A table of films with (11-20) faces with their electron affinity, mean nearest-neighbour distance and surface energy

Below are the electron affinity, mean nearest-neighbour distance and surface energy of 9 films with (11-20) faces. We calculated them with PBEsol, using VASP.

\begin{tabular}{lrrrrr}
\hline
crystal & crystal structure & film & electron affinity (eV) & mean nearest-neighbour distance (Å) & surface energy (J/m²) \\
\hline
B3PN2(11-20) & P3m1 & 6.9 Å & 4.70 & 1.59 & 0.736 \\
GaCuS2(11-20) & P3m1 & 7.5 Å & 4.18 & 2.23 & 0.305 \\
AlGa2In2P5(11-20) & R3m & 7.9 Å & 4.15 & 2.37 & 0.739 \\
MgGeN2(11-20) & P3m1 & 6.4 Å & 3.97 & 1.85 & 1.211 \\
TiSiC2(11-20) & P3m1 & 4.9 Å & 3.87 & 1.87 & 2.233 \\
Ga5Sb2As2P(11-20) & R3m & 4.1 Å & 3.80 & 2.41 & 0.477 \\
MgZn2CdS4(11-20) & R3m & 5.9 Å & 3.60 & 2.31 & 0.495 \\
Pb5Se2S3(11-20) & R-3m & 4.2 Å & 3.18 & 2.73 & 0.266 \\
Na4HgP2(11-20) & R-3m & 12.4 Å & 2.92 & 2.64 & 0.410 \\
\hline
\end{tabular}

The surface energy ranges from 0.266 J/m² for Pb5Se2S3(11-20) to 2.233 J/m² for TiSiC2(11-20). Compare the mean nearest-neighbour distance with the surface energy. In most cases the crystal whose mean nearest-neighbour distance is larger has the lower surface energy.

AlGa2In2P5(11-20) is an exception. Its mean nearest-neighbour distance is larger than that of GaCuS2(11-20) (2.37 Å against 2.23 Å). Yet its surface energy is higher: 0.739 J/m² against 0.305 J/m². Another counter-example is TiSiC2(11-20) compared with B3PN2(11-20). The larger mean nearest-neighbour distance belongs to TiSiC2(11-20), with 1.87 Å against 1.59 Å. Even so, TiSiC2(11-20) has a surface energy of 2.233 J/m², which is higher than the 0.736 J/m² of B3PN2(11-20). For the 3 crystals that contain sulfur, the surface energy averages 0.355 J/m². For all the others it averages 0.968 J/m². MgGeN2(11-20) has a mean nearest-neighbour distance of 1.85 Å, and TiSiC2(11-20) one of 1.87 Å. That is nearly the same. Yet the surface energy is 1.211 J/m² for MgGeN2(11-20) and 2.233 J/m² for TiSiC2(11-20).